# Computed minimum optical phonon frequency, formation energy and basal-plane Drude plasma energy across crystals of two elements

This table summarizes minimum optical phonon frequency, formation energy and basal-plane Drude plasma energy of 18 crystals of two elements, as computed at the PBEsol level with Quantum ESPRESSO 7.5.

```
crystal            min. optical phonon at Γ (cm⁻¹)  formation energy (eV/atom)  basal-plane Drude plasma energy (eV)
TaC (WC type)                                  507                      -0.254                                 6.002
CrB2 (P6/mmm)                                  428                      -0.372                                 5.271
TaSi2 (I4/mmm)                                 270                      -0.505                                 6.012
AlCu (P4/mmm)                                  248                      -0.161                                 7.432
FeNi (P4/mmm)                                  215                      -0.064                                 6.587
TiMo2 (CdI2 type)                              195                      -0.133                                 6.064
NiRu (P4/mmm)                                  188                       0.171                                 7.716
NiMo (P4/mmm)                                  185                       0.001                                 7.436
NbAl3 (I4/mmm)                                 173                      -0.433                                 1.614
W2Mo (CdI2 type)                               160                      -0.004                                 7.902
CoCu2 (I4/mmm)                                 156                       0.133                                 6.677
PdPt (P4/mmm)                                  153                      -0.028                                 7.923
W2Mo (I4/mmm)                                  151                      -0.008                                 7.917
ScTe (NiAs type)                               121                      -1.233                                 2.985
Zr2Ag (I4/mmm)                                 120                      -0.126                                 3.962
CuRu3 (P-6m2)                                  106                       0.121                                 7.258
NiS (NiAs type)                                 96                      -0.381                                 3.998
PdSb (NiAs type)                                86                      -0.447                                 6.857
```

Where the formation energy is higher, the basal-plane Drude plasma energy is usually higher too. For Zr2Ag and PdSb, the trend is reversed: -0.126 eV/atom against -0.447 eV/atom in formation energy, but 3.962 eV against 6.857 eV in basal-plane Drude plasma energy, so the basal-plane Drude plasma energy of Zr2Ag is lower. Across the set, basal-plane Drude plasma energy spans 1.614 eV (NbAl3) to 7.923 eV (PdPt).